### The maximum shift of a host atom and defect formation energy of silver interstitials

Each row of the table is one of 6 silver interstitials, with its maximum shift of a host atom and defect formation energy as obtained from r2SCAN calculations in the unnamed plane-wave code.

| crystal | crystal structure | defect | max. shift of a host atom (Å) | defect formation energy (eV) |
|---|---|---|---|---|
| SiC | P6_3mc | Ag interstitial, cell of 73 atoms | 0.190 | 11.290 |
| ScAgGe | P-62m | Ag interstitial, cell of 28 atoms | 1.270 | 3.607 |
| ZnN6 | C2 | Ag interstitial, cell of 29 atoms | 0.520 | 2.829 |
| BaSi2 | P4_332 | Ag interstitial, cell of 49 atoms | 1.786 | 2.487 |
| NaLiAg2Cl4 | Pmm2 | Ag interstitial, cell of 33 atoms | 0.987 | 2.445 |
| AgSnBi | R-3m | Ag interstitial, cell of 25 atoms | 2.183 | 0.368 |

Across most of the table, the crystals with a higher defect formation energy are the ones with a smaller maximum shift of a host atom. The Ag interstitial in ZnN6 and the Ag interstitial in ScAgGe are one counterexample. The defect formation energy of the Ag interstitial in ScAgGe (3.607 eV) is higher than that of the Ag interstitial in ZnN6 (2.829 eV), but the maximum shift of a host atom of the Ag interstitial in ScAgGe (1.270 Å) is larger than that of the Ag interstitial in ZnN6 (0.520 Å). The highest defect formation energy in the table belongs to the Ag interstitial in SiC (11.290 eV), and the lowest to the Ag interstitial in AgSnBi (0.368 eV). Taken together, the 3 crystals in the table that contain silver have a mean defect formation energy of 2.140 eV. For the other crystals, the mean is 5.535 eV. Each defect is treated as neutral, and its energy is taken with the pure elements as the source and destination of the exchanged atoms.